For 19 crystals of three elements, the elastic constant C13, formation energy and maximum zone-centre phonon frequency without LO shift were computed at the PBE+D3(BJ) level with VASP. The table gives the results. No calculation was needed for the mean atomic mass, which follows from the formula.

| crystal | C13 (GPa) | mean atomic mass (u) | formation energy (eV/atom) | max. phonon at Γ, no LO shift (cm⁻¹) |
|---|---|---|---|---|
| GaBP2 (R3m) | 47.0 | 35.62 | -0.160 | 728 |
| WMoO4 (P-6m2) | 9.9 | 57.30 | -1.902 | 719 |
| K3HI2 (P4/mmm) | 0.4 | 62.02 | -1.120 | 651 |
| ScInO3 (P3m1) | 83.5 | 41.55 | -2.412 | 616 |
| GaCuO2 (P4mm) | 1.5 | 41.32 | -0.745 | 518 |
| Sc2Zn2S5 (P-3m1) | 23.5 | 42.33 | -1.371 | 380 |
| ZrTi2S6 (P-3m1) | 9.9 | 42.15 | -1.464 | 376 |
| Fe2PBr (P4mm) | 14.1 | 55.64 | -0.074 | 360 |
| PtSnS4 (P3m1) | 18.2 | 73.67 | -0.477 | 353 |
| Zn2PI (R3m) | 9.7 | 72.16 | -0.347 | 351 |
| ZnHgS2 (P3m1) | 45.7 | 82.52 | -0.488 | 325 |
| TiTaSe4 (P-6m2) | 12.1 | 90.78 | -0.895 | 313 |
| Hf3Se5S (P3m1) | 9.0 | 106.93 | -1.395 | 302 |
| ScSbSe3 (R3m) | 20.1 | 80.73 | -0.973 | 269 |
| LaScTe3 (P3m1) | 20.1 | 113.33 | -1.115 | 268 |
| NiICl (R3m) | 9.8 | 73.68 | -0.519 | 223 |
| HfAsI (P3m1) | 8.9 | 126.77 | -0.822 | 214 |
| BiSbBr6 (R3) | 5.2 | 101.27 | -0.905 | 180 |
| Sb2Te2Se (R3m) | 29.0 | 115.54 | -0.164 | 179 |

ScInO3 reaches the highest elastic constant C13 in the table (83.5 GPa), while K3HI2 has the lowest (0.4 GPa). We find no clear link between the mean atomic mass and the elastic constant C13 for this set of crystals.